**Values of density and volume per atom calculated for crystals of space group Fm-3m**

For 16 crystals of space group Fm-3m, the density and volume per atom were calculated with PBE. The calculations were performed with the unnamed code, and the results are collected in the table.

| crystal | density (g/cm³) | volume per atom (Å³) |
|---|---|---|
| Sn3Se | 7.0 | 25.90 |
| Cd7W | 9.8 | 20.61 |
| K3Ge | 2.0 | 40.06 |
| K3Pd | 2.4 | 38.78 |
| BaZn2H6 | 4.0 | 12.77 |
| Ga2H3 | 4.3 | 11.08 |
| TaSi6 | 3.7 | 22.25 |
| Cu | 7.4 | 14.33 |
| HgSb3 | 8.7 | 26.98 |
| Nb3C | 8.1 | 14.86 |
| Mg7V | 2.1 | 21.63 |
| TiH4 | 2.0 | 8.67 |
| RbAl3 | 2.9 | 23.94 |
| CuH3 | 5.2 | 5.35 |
| TiAl3 | 3.3 | 16.34 |
| Ba7O | 3.9 | 52.36 |

A systematic dependence of the density on the volume per atom cannot be identified from these data. The relation used is ρ = 1.6605 × m/V, where m is the mean atomic mass in u, V is the volume per atom in Å³, and ρ is the density in g/cm³.

Volumes calculated with PBE are generally slightly larger than measured ones, so that the densities are slightly underestimated.